Table of minimum optical phonon frequency, formation energy and band gap for crystals that contain germanium

This table covers 16 crystals that contain germanium. Its columns give the minimum optical phonon frequency, formation energy and band gap. The numbers come from r2SCAN calculations run in the unnamed code.

```
crystal     structure  min. optical phonon at Γ (cm⁻¹)  formation energy (eV/atom)  band gap (eV)
ThRu2Ge2       I4/mmm                             87.8                     -0.7466           0.00
Si3Ge4Sn        I-42m                             87.4                      0.0411           0.70
TiGeO4         Pmn2_1                            108.2                     -2.5642           2.10
GeSnP2          I-42d                             62.2                      0.1786           0.00
YNi2Ge2        I4/mmm                             73.7                     -0.7236           0.00
Mg2SiGeO6        C2/m                            159.9                     -2.5074           4.57
ZrGeO4         P4/mmm                           -540.3                     -2.2485           0.00
ZnGeO2           P3m1                             60.6                     -1.0937           0.45
SiGe2SnO8        Pmmm                            112.0                     -1.9622           2.47
Ge3N4           Fd-3m                            155.2                     -0.0557           2.69
Ge2B13           R-3m                           -237.8                      0.3372           0.00
ThGeO4       I4_1/amd                            107.3                     -3.0184           4.71
Cd2Ge2AsP3         C2                             58.9                     -0.1640           0.95
ZrTiGe2O8        Immm                             72.8                     -2.6012           1.94
Mg2GeSnSe6         R3                             69.5                     -0.6763           0.34
TiGe3          I4/mmm                             25.5                      0.0325           0.00
```

Now compare the band gap with the minimum optical phonon frequency. Crystals with a larger band gap mostly have a higher minimum optical phonon frequency as well. This is a tendency, not a strict rule. Take Cd2Ge2AsP3 and ThRu2Ge2 as a counterexample. Their band gap values are 0.95 eV and 0.00 eV. Their minimum optical phonon frequency values are 58.9 cm⁻¹ and 87.8 cm⁻¹. So Cd2Ge2AsP3 has the larger band gap, but its minimum optical phonon frequency is lower. A phonon frequency can come out imaginary. In this table such a frequency is shown with a minus sign. So a negative entry means that this form of the structure is not stable.